Crystals of space group I4/mmm that contain boron with their calculated product of resistivity and mean free path, Drude plasma energy and density of states near the Fermi level

For each of 13 crystals of space group I4/mmm that contain boron, the table shows the product of resistivity and mean free path, Drude plasma energy and density of states near the Fermi level. These figures were computed with PBE, using VASP.

| crystal | resistivity × mean free path (×10⁻¹⁶ Ω m²) | Drude plasma energy (eV) | DOS within 0.2 eV of the Fermi level (states/eV per atom) |
|---|---|---|---|
| BaZn2B2 | 13.584 | 4.8 | 0.43 |
| LaPt2B2C | 12.942 | 4.7 | 0.37 |
| LuNi2B2C | 9.615 | 4.6 | 0.50 |
| LaNi2B2C | 12.014 | 4.6 | 0.38 |
| YNi2B2C | 10.125 | 4.5 | 0.48 |
| BaGa2B2 | 15.394 | 4.4 | 0.46 |
| LaRh2B2C | 14.248 | 4.3 | 0.38 |
| Sc2BC2 | 15.577 | 3.8 | 0.38 |
| Sc2Ge2B | 15.992 | 3.8 | 0.57 |
| LaCo2B2 | 14.340 | 3.8 | 0.44 |
| Sc2Si2B | 16.709 | 3.7 | 0.56 |
| BaIr2B2 | 27.092 | 3.1 | 0.25 |
| BaRh2B2 | 30.630 | 2.9 | 0.25 |

Of the crystals listed, 3 contain scandium. Their mean density of states near the Fermi level is 0.50 states/eV per atom, while the remaining crystals average 0.39 states/eV per atom. Between the density of states near the Fermi level and the product of resistivity and mean free path, this table shows no clear connection.